### Crystals that contain gallium: estimated Vickers hardness, mean nearest-neighbour distance, formation energy and Debye temperature

The table below lists the estimated Vickers hardness, mean nearest-neighbour distance, formation energy and Debye temperature of 15 crystals that contain gallium, calculated with PET-OMat-S in UPET 0.3.1.

| crystal | estimated Vickers hardness (GPa) | mean nearest-neighbour distance (Å) | formation energy (eV/atom) | elastic Debye temperature (K) |
|---|---|---|---|---|
| GaB2PN2 (I-4m2) | 22.88 | 1.785 | -0.32 | 915.46 |
| AlGa2B3N6 (Cm) | 19.45 | 1.654 | -0.65 | 860.31 |
| Ga2InN3 (Imm2) | 12.82 | 1.999 | -0.30 | 516.68 |
| Ga2BP3 (I-4m2) | 9.60 | 2.212 | -0.23 | 516.56 |
| Ga4AsP3 (Cm) | 6.95 | 2.396 | -0.39 | 387.76 |
| Al2Ga2AsP3 (Fmm2) | 6.92 | 2.394 | -0.49 | 430.79 |
| AlGa3InP5 (R3m) | 6.58 | 2.396 | -0.40 | 398.17 |
| Al2Ga2SbAs2P (Aem2) | 5.64 | 2.472 | -0.34 | 338.78 |
| AlGa3SbAs3 (R3m) | 5.43 | 2.525 | -0.29 | 308.16 |
| GaAlSb2 (R3m) | 4.39 | 2.693 | -0.14 | 264.37 |
| Al6GaSb7 (I-4m2) | 4.28 | 2.696 | -0.15 | 273.95 |
| AlGa2InSb4 (Amm2) | 3.66 | 2.716 | -0.12 | 229.44 |
| Ga3InSb4 (P3m1) | 3.46 | 2.718 | -0.12 | 217.32 |
| GaInSb2 (R3m) | 3.10 | 2.741 | -0.11 | 202.04 |
| AlGaIn4Sb6 (Pm) | 2.88 | 2.773 | -0.11 | 195.89 |

Of the crystals in the table, GaB2PN2 has the highest Debye temperature, 915.46 K, and AlGaIn4Sb6 the lowest, 195.89 K. We can see a general tendency here: where the Debye temperature is higher, the mean nearest-neighbour distance is mostly smaller. GaB2PN2 is one case that doesn't fit. Its Debye temperature of 915.46 K is higher than the 860.31 K of AlGa2B3N6. Its mean nearest-neighbour distance of 1.785 Å is larger than the 1.654 Å of AlGa2B3N6. The 3 crystals that contain nitrogen have a mean Debye temperature of 764.15 K, while the remaining ones average 313.60 K.